The table gives surface energy, mean nearest-neighbour distance and work function for 16 films with (10-10) faces, calculated with r2SCAN in the unnamed plane-wave code.

```
crystal         crystal structure    film  surface energy (J/m²)  mean nearest-neighbour distance (Å)  work function (eV)
CoPdO2(10-10)                R-3m   5.0 Å                  2.141                               1.8573                5.80
KBiS2(10-10)                 R-3m  10.8 Å                  0.619                               2.7186                4.48
HfCr2(10-10)             P6_3/mmc   4.3 Å                  2.799                               2.4020                3.56
CuSn(10-10)             NiAs type  10.7 Å                  0.879                               2.5674                4.48
MoN(10-10)               P6_3/mmc   7.4 Å                  2.288                               2.1132                4.76
TaNb2N3(10-10)                R32   7.4 Å                  3.282                               2.1393                4.20
ScOs2(10-10)             P6_3/mmc   4.5 Å                  2.638                               2.5950                3.85
LiAg3(10-10)             P6_3/mmc   9.8 Å                  0.905                               2.7818                4.13
GaCuO2(10-10)                R-3m   6.9 Å                  1.950                               1.8422                5.72
AuSn(10-10)             NiAs type  11.3 Å                  0.638                               2.8103                4.42
WMoN2(10-10)                P-3m1   9.8 Å                  2.019                               2.1126                4.29
Ti2CN(10-10)                 R-3m   3.5 Å                  2.907                               1.9817                3.14
MnInCu4(10-10)             P6_3mc   8.4 Å                  1.423                               2.5276                4.41
ThInNi(10-10)               P-62m   6.3 Å                  1.523                               2.7549                2.99
Pd(10-10)                     hcp  14.1 Å                  1.547                               2.6910                5.20
BaCu(10-10)              P6_3/mmc  11.6 Å                  0.622                               2.8301                2.64
```

Of all entries, TaNb2N3(10-10) has the highest surface energy (3.282 J/m²) and KBiS2(10-10) the lowest (0.619 J/m²). Crystals with a higher surface energy mostly have a smaller mean nearest-neighbour distance. The tendency fails for HfCr2(10-10) and GaCuO2(10-10): surface energy 2.799 J/m² against 1.950 J/m², mean nearest-neighbour distance 2.4020 Å against 1.8422 Å. The crystal with the higher surface energy, HfCr2(10-10), has the larger mean nearest-neighbour distance. For the 4 crystals that contain nitrogen, the surface energy averages 2.624 J/m². The remaining crystals average 1.474 J/m².